### Table of outward shift of the neighbours and defect formation energy for carbon vacancies in crystals that contain nitrogen

For 14 carbon vacancies in crystals that contain nitrogen, the outward shift of the neighbours and defect formation energy were calculated with PET-OMAD-S using UPET, and the results are collected below.

| crystal | crystal structure | defect | mean outward shift of neighbours (Å) | defect formation energy (eV) |
|---|---|---|---|---|
| Ta6C2N | P312 | C vacancy (site 1 of 2), cell of 26 atoms | 0.00 | 2.4 |
| Nb2WCN2 | P3m1 | C vacancy, cell of 23 atoms | 0.01 | 2.4 |
| Ti4CN | Cmmm | C vacancy, cell of 23 atoms | 0.02 | 2.7 |
| Hf2CN | R-3m | C vacancy, cell of 31 atoms | 0.05 | 2.1 |
| Zr2Hf2C3N | R-3m | C vacancy (next to 6 Zr), cell of 31 atoms | 0.06 | 1.7 |
| Hf3TiC2N2 | P4mm | C vacancy (next to 5 Hf and 1 Ti), cell of 31 atoms | 0.07 | 1.9 |
| HfTi2CN2 | P3m1 | C vacancy, cell of 23 atoms | 0.07 | 1.5 |
| Hf3C2N | I4/mmm | C vacancy, cell of 29 atoms | 0.08 | 1.9 |
| Zr4C3N | Pm-3m | C vacancy, cell of 31 atoms | 0.08 | 1.5 |
| Ti4CN3 | Cmmm | C vacancy, cell of 31 atoms | 0.08 | 1.2 |
| HfTiCN | R3m | C vacancy, cell of 27 atoms | 0.09 | 1.8 |
| Ti2CN | C2/m | C vacancy, cell of 31 atoms | 0.09 | 1.1 |
| Hf5C3N2 | R-3m | C vacancy (site 2 of 2), cell of 29 atoms | 0.10 | 1.5 |
| HfTi3C2N2 | Pmm2 | C vacancy (next to 6 Ti), cell of 31 atoms | 0.11 | 1.6 |

A larger outward shift of the neighbours tends to come with a lower defect formation energy in this table. The C vacancy in HfTiCN does not fit this tendency. Its outward shift of the neighbours is larger than that of the C vacancy in HfTi2CN2 (0.09 Å against 0.07 Å), yet its defect formation energy is higher (1.8 eV against 1.5 eV). The defect formation energy ranges from 1.1 eV for the C vacancy in Ti2CN up to 2.7 eV for the C vacancy in Ti4CN. Each defect is neutral, and its energy is taken relative to the pure elements, with which atoms are exchanged.